Films that contain germanium: band gap, ionisation energy and electron affinity

For 16 films that contain germanium, the table gives band gap, ionisation energy and electron affinity. Everything in it was computed with HSE06 in VASP. The crystal structures were relaxed beforehand with a different method, PBEsol.

```
crystal            crystal structure              film  band gap (eV)  ionisation energy (eV)  electron affinity (eV)
GeSnTe2(010)                      Cm             6.4 Å            0.6                    4.68                     4.1
Ge3TeSeS(11-20)                 P3m1             9.9 Å            0.9                    4.90                     4.0
GeSn(110)                zinc blende   6.5 Å, H-capped            1.7                    4.97                     3.3
Si2Ge(100)                      C2/m  11.7 Å, H-capped            1.7                    4.99                     3.3
Sc2GeTe4(100)                  I-4m2            14.6 Å            1.1                    5.00                     3.9
GePbSeS(100)                  Pmn2_1             8.1 Å            1.4                    5.05                     3.6
Si2Ge3Sn(010)                     Cm   6.1 Å, H-capped            2.1                    5.09                     3.0
Sc2Ge2Te3Se2(010)                 Cm             8.5 Å            1.6                    5.15                     3.5
Si4GeSn(010)                      Cm   6.0 Å, H-capped            2.2                    5.23                     3.0
Ge4SnTe2S3(11-20)                R3m             4.0 Å            1.6                    5.30                     3.7
SiGe3(11-20)                    P3m1   5.9 Å, H-capped            2.7                    5.46                     2.7
Si3Ge(11-20)                    P3m1   5.8 Å, H-capped            2.9                    5.60                     2.7
ZnGeN2(010)                   Pna2_1             6.4 Å            2.8                    6.77                     3.9
GeS2(110)                      I-42d             7.9 Å            3.0                    7.36                     4.4
GeSnO4(001)                   P2_1/c             4.9 Å            2.4                    8.51                     6.1
TiGeO4(001)                   I4_1/a             7.7 Å            4.5                    8.77                     4.3
```

Averaged over the 5 crystals that contain silicon, the electron affinity is 2.9 eV, compared with 4.1 eV for the others. Comparing the electron affinity with the ionisation energy across the table, there is no clear pattern.